## Table of minimum direct gap, density and volume per atom: crystals that contain potassium

Calculated with PBE+D4 in CP2K 2026.2: minimum direct gap, density and volume per atom of 11 crystals that contain potassium.

| crystal | structure | minimum direct gap (eV) | density (g/cm³) | volume per atom (Å³) |
|---|---|---|---|---|
| KCl | rock salt | 5.1 | 2.0 | 31.40 |
| KCl | CsCl type | 5.2 | 2.3 | 27.25 |
| KF | rock salt | 6.1 | 2.5 | 19.63 |
| K2NaGaP2 | Ibam | 1.4 | 2.5 | 25.27 |
| K3SbS4 | I-43m | 2.0 | 2.7 | 28.51 |
| KBr | rock salt | 4.4 | 2.7 | 36.12 |
| K4LiInF8 | C2/m | 3.9 | 3.0 | 17.09 |
| KZnP | P6_3/mmc | 0.9 | 3.1 | 24.21 |
| KLaAl2As2 | Pm | 0.2 | 3.4 | 31.00 |
| KAgO | I4/mmm | 1.7 | 4.0 | 22.36 |
| KHgBr3 | R-3c | 0.3 | 4.9 | 32.72 |

The table shows a tendency: a higher density goes mostly with a smaller minimum direct gap. K4LiInF8 and K2NaGaP2 go against this. K4LiInF8 has the higher density (3.0 g/cm³ against 2.5 g/cm³), yet its minimum direct gap is larger: 3.9 eV against 1.4 eV. No steady trend in density appears down the group: KF 2.5 g/cm³, KCl (rock salt) 2.0 g/cm³, KBr 2.7 g/cm³. KHgBr3 has the highest density in the table, 4.9 g/cm³. KCl (rock salt) has the lowest, 2.0 g/cm³.